### A computational survey of outward shift of the neighbours and maximum shift of a host atom in point defects in crystals that contain aluminium

The table below summarises the outward shift of the neighbours and maximum shift of a host atom of 14 point defects in crystals that contain aluminium. All values were obtained from PET-OMat-S calculations performed in UPET.

| crystal | crystal structure | defect | mean outward shift of neighbours (Å) | max. shift of a host atom (Å) |
|---|---|---|---|---|
| AlGa3In2As6 | P3m1 | Ga-on-In antisite (site 1 of 2), cell of 36 atoms | -0.134 | 0.15 |
| GaAlP2 | P3m1 | Al vacancy (site 3 of 3), cell of 35 atoms | -0.068 | 0.16 |
| Al6Cu3Pt | P3m1 | Cu vacancy (site 2 of 3), cell of 29 atoms | -0.049 | 0.12 |
| Zr2AlC | P6_3/mmc | Al vacancy, cell of 31 atoms | -0.007 | 0.05 |
| AlF3 | ReO3 type | F vacancy, cell of 31 atoms | -0.002 | 0.05 |
| Al10WMo | P312 | Mo-on-Al antisite (site 2 of 5), cell of 36 atoms | 0.003 | 0.07 |
| AlInAs2 | P-4m2 | In-on-Al antisite, cell of 32 atoms | 0.151 | 0.15 |
| La2AlFeO6 | R-3 | Al vacancy, cell of 39 atoms | 0.159 | 0.24 |
| Al2BN3 | – | Al vacancy, sheet, cell of 23 atoms | 0.164 | 0.17 |
| AlIn3O6 | R3 | In vacancy (site 1 of 3), cell of 39 atoms | 0.179 | 0.21 |
| Al2Ga2InN5 | R3m | In-on-Al antisite (site 2 of 2), cell of 30 atoms | 0.203 | 0.21 |
| Zr2AlN | P6_3/mmc | Al-on-N antisite, cell of 32 atoms | 0.208 | 0.21 |
| Al2SnPbO6 | R3 | Al vacancy (site 2 of 2), cell of 39 atoms | 0.235 | 0.41 |
| ZnAlInO4 | R3m | Al vacancy, cell of 48 atoms | 0.308 | 0.38 |

Among the 4 crystals that contain oxygen, the mean maximum shift of a host atom is 0.31 Å. The remaining crystals have a mean of 0.13 Å. In broad terms, the maximum shift of a host atom tends to be larger where the outward shift of the neighbours is larger. The F vacancy in AlF3 and the Ga-on-In antisite in AlGa3In2As6 run counter to this tendency. The outward shift of the neighbours of the F vacancy in AlF3 (-0.002 Å) exceeds that of the Ga-on-In antisite in AlGa3In2As6 (-0.134 Å), whereas the maximum shift of a host atom of the F vacancy in AlF3 (0.05 Å) is smaller than that of the Ga-on-In antisite in AlGa3In2As6 (0.15 Å). Another deviation concerns the Mo-on-Al antisite in Al10WMo and the Al vacancy in GaAlP2. Although the outward shift of the neighbours of the Mo-on-Al antisite in Al10WMo is larger (0.003 Å versus -0.068 Å), its maximum shift of a host atom is smaller (0.07 Å versus 0.16 Å).